For 12 films with (100) faces, we calculated the work function, mean nearest-neighbour distance and surface energy with r2SCAN, using VASP 6.6.1. The results are collected in the table below.

| crystal | crystal structure | film | work function (eV) | mean nearest-neighbour distance (Å) | surface energy (J/m²) |
|---|---|---|---|---|---|
| Sc2InNi2(100) | P4/mbm | 10.6 Å | 3.27 | 2.59 | 1.54 |
| Sc3CoC4(100) | Immm | 3.4 Å | 3.28 | 1.77 | 2.03 |
| Ti3MoN2(100) | Imm2 | 6.2 Å | 3.65 | 2.01 | 1.98 |
| MgSc2Ga2(100) | P4/mbm | 7.2 Å | 3.68 | 2.77 | 1.56 |
| TaMo2(100) | Fmmm | 6.3 Å | 3.83 | 2.59 | 3.55 |
| LaCo2B2(100) | I4/mmm | 7.1 Å | 3.87 | 2.12 | 2.35 |
| Al6CuRu2(100) | C2/m | 12.5 Å | 3.98 | 2.56 | 1.70 |
| TaW(100) | Cmmm | 6.4 Å | 4.01 | 2.64 | 3.78 |
| LaAgSb2(100) | P4/nmm | 4.4 Å | 4.38 | 2.94 | 0.81 |
| PdSn(100) | Pnma | 12.3 Å | 4.45 | 2.68 | 1.31 |
| NiPtSi2(100) | Pmn2_1 | 5.2 Å | 4.76 | 2.28 | 1.71 |
| CoNi2Si6(100) | I4/mmm | 7.6 Å | 4.98 | 2.30 | 1.56 |

CoNi2Si6(100) has the largest work function in the table, at 4.98 eV, and Sc2InNi2(100) has the smallest work function, at 3.27 eV. In this table, the work function shows no clear dependence on the mean nearest-neighbour distance.

Sc2InNi2(100) and Al6CuRu2(100) have almost the same mean nearest-neighbour distance (2.59 Å and 2.56 Å) but a clearly different work function: 3.27 eV against 3.98 eV. Averaged over the 3 crystals that contain scandium, the work function is 3.41 eV. For the remaining crystals it is 4.21 eV.